**Band gaps of crystals that contain hafnium**

For 12 crystals that contain hafnium, the band gaps given below were obtained from WC calculations performed with GPAW. All structures used here were relaxed beforehand with LDA. Only the mean atomic mass is taken directly from the formula rather than from the calculations.

```
crystal     structure  mean atomic mass (u)  band gap (eV)
Sr3ZrHf2O9     P4/mmm                 57.00          3.521
Ba2HfTiO6        Pmm2                 59.70          2.325
Hf5Si3       P6_3/mcm                122.09          0.000
HfGeSn2O8         P-1                 51.38          1.870
BaCaHfTiO6        I-4                 49.98          2.833
Hf2W2N5          C2/m                 88.30          0.000
ZrHf2Ge3O9     P4/mmm                 54.01          1.399
ZrHfN2          P-6m2                 74.43          0.000
ZrHf2Pb3O9     P4/mmm                 80.92          2.345
HfSn3O8          C2/m                 55.22          1.931
HfTi2Fe        P4/mmm                 82.52          0.000
HfTaN2          P-6m2                 96.86          0.000
```

The band gap tends to be smaller where the mean atomic mass is higher, although the trend is not strict. An exception is ZrHf2Pb3O9: its mean atomic mass (80.92 u) is higher than that of ZrHf2Ge3O9 (54.01 u), yet its band gap (2.345 eV) is larger than that of ZrHf2Ge3O9 (1.399 eV).

Sr3ZrHf2O9 and HfGeSn2O8 likewise do not follow the tendency. With 57.00 u, the mean atomic mass of Sr3ZrHf2O9 is higher than the 51.38 u of HfGeSn2O8, but its band gap (3.521 eV) is larger than that of HfGeSn2O8 (1.870 eV). The mean atomic mass of ZrHf2Pb3O9 (80.92 u) is close to that of HfTi2Fe (82.52 u), whereas the band gap is clearly different, 2.345 eV against 0.000 eV.

Whether each of these crystals can actually be prepared lies outside the scope of such calculations, and several of them are known only as hypothetical structures.